# Results for crystals that contain oxygen: Young's modulus, mean nearest-neighbour distance, Debye temperature and density

My calculations with PET-OMat-S in UPET 0.3.1 gave the Young's modulus, mean nearest-neighbour distance, Debye temperature and density of the 15 crystals that contain oxygen shown in the table.

| crystal | structure | Young's modulus (GPa) | mean nearest-neighbour distance (Å) | elastic Debye temperature (K) | density (g/cm³) |
|---|---|---|---|---|---|
| ZrHf3O8 | P2/m | 249.80 | 2.098 | 488 | 8.16 |
| TaVO4 | P-42_1m | 230.15 | 1.983 | 516 | 7.11 |
| GeTeO4 | Cmmm | 193.03 | 1.984 | 509 | 5.95 |
| HfSi2GeO8 | Pmmm | 315.91 | 1.861 | 697 | 6.17 |
| Ni4SiGeO8 | F-43m | 230.63 | 1.826 | 621 | 5.55 |
| HfTi2SnO8 | P2 | 123.96 | 1.964 | 407 | 5.54 |
| MgMnPtO4 | Imma | 118.73 | 2.005 | 375 | 6.66 |
| Ba2TaMnO6 | P4/mmm | 201.41 | 2.168 | 462 | 7.16 |
| Na2CoSiO4 | C2/m | 200.83 | 1.984 | 684 | 4.13 |
| RbRu2O6 | Fd-3m | 183.29 | 2.052 | 528 | 4.86 |
| TaNbO4 | Cmmm | 250.97 | 2.036 | 510 | 7.68 |
| ZnO | wurtzite | 117.02 | 2.003 | 409 | 5.44 |
| Ba2NiB6O12 | R-3 | 88.38 | 1.530 | 433 | 3.95 |
| LiTaO3 | R3c | 208.32 | 1.956 | 511 | 7.24 |
| VMoSn2O8 | Imm2 | 216.49 | 2.011 | 542 | 5.98 |

Of all the crystals in the table, HfSi2GeO8 has the highest Young's modulus (315.91 GPa) and Ba2NiB6O12 the lowest (88.38 GPa). There is a rough trend in the table. The crystals with a higher density usually also have a higher Young's modulus. For MgMnPtO4 and Ni4SiGeO8, the relation is reversed. The density of MgMnPtO4 is higher (6.66 g/cm³ against 5.55 g/cm³), but its Young's modulus is lower (118.73 GPa against 230.63 GPa). Likewise, LiTaO3 has a higher density than HfSi2GeO8 (7.24 g/cm³ and 6.17 g/cm³), while the Young's modulus I calculated for LiTaO3, 208.32 GPa, is lower than the 315.91 GPa I got for HfSi2GeO8. I found that Ni4SiGeO8 and HfTi2SnO8 are very close in density, with 5.55 g/cm³ and 5.54 g/cm³, while the Young's modulus is 230.63 GPa for the first and 123.96 GPa for the second. The mean Young's modulus is 249.12 GPa among the 3 crystals that contain silicon and 181.80 GPa among those that do not.